Computed band gaps for crystals of space group R-3

We computed the band gaps of 9 crystals of space group R-3 at the rVV10 level in VASP, and the table gathers the values. We include the mean atomic mass for reference. It is obtained from the formula, not computed.

| crystal | mean atomic mass (u) | band gap (eV) |
|---|---|---|
| AlCl3 | 33 | 5.1 |
| ScCl3 | 38 | 3.5 |
| ZrCu2Cl6 | 48 | 1.5 |
| Na2ReCl6 | 49 | 0.9 |
| MnSbS3 | 55 | 0.3 |
| MgPSe3 | 58 | 1.9 |
| CrBr3 | 73 | 1.4 |
| ZnGeSe3 | 75 | 0.0 |
| Au2ReCl6 | 88 | 0.3 |

Broadly, where the mean atomic mass is higher, the band gap is smaller. One exception is given by MgPSe3 and Na2ReCl6: the mean atomic mass is higher for MgPSe3 (58 u) than for Na2ReCl6 (49 u), while the band gap is larger for MgPSe3 (1.9 eV) than for Na2ReCl6 (0.9 eV). Looking at the band gap, the largest value belongs to AlCl3 (5.1 eV) and the smallest to ZnGeSe3 (0.0 eV).